Crystals of space group R32: density and formation energy

This file holds density and formation energy for 8 crystals of space group R32. The values come from MACE-MPA-0+D3(BJ) calculations run in MACE. Note on mean atomic mass: it is derived from the formula alone.

| crystal | density (g/cm³) | mean atomic mass (u) | formation energy (eV/atom) |
|---|---|---|---|
| SrZrAl2O6 | 5.30 | 32.88 | -3.2371 |
| MgZrAl2O6 | 4.65 | 26.55 | -3.1784 |
| ScInO3 | 5.56 | 41.55 | -2.7620 |
| SrGeO3 | 5.32 | 41.65 | -2.2140 |
| Na2NbPO6 | 3.12 | 26.59 | -2.0810 |
| BaGeO3 | 5.85 | 51.59 | -2.0614 |
| PbGeO3 | 8.34 | 65.57 | -1.4231 |
| KLiBi2O6 | 6.74 | 56.00 | -1.3324 |

The highest formation energy belongs to KLiBi2O6 (-1.3324 eV/atom). The lowest formation energy belongs to SrZrAl2O6 (-3.2371 eV/atom). Crystals with a higher formation energy mostly have a higher mean atomic mass as well. There are exceptions. The trend does not hold for Na2NbPO6 and ScInO3. Formation energy: -2.0810 eV/atom for Na2NbPO6, -2.7620 eV/atom for ScInO3. Mean atomic mass: 26.59 u for Na2NbPO6, 41.55 u for ScInO3. So Na2NbPO6 has the higher formation energy, but its mean atomic mass is lower. The formation energy is almost equal for Na2NbPO6 and BaGeO3, at -2.0810 eV/atom and -2.0614 eV/atom. The mean atomic mass is not: 26.59 u for Na2NbPO6, 51.59 u for BaGeO3. For the 3 crystals that contain germanium, the formation energy averages -1.8995 eV/atom. For the remaining crystals it averages -2.5182 eV/atom.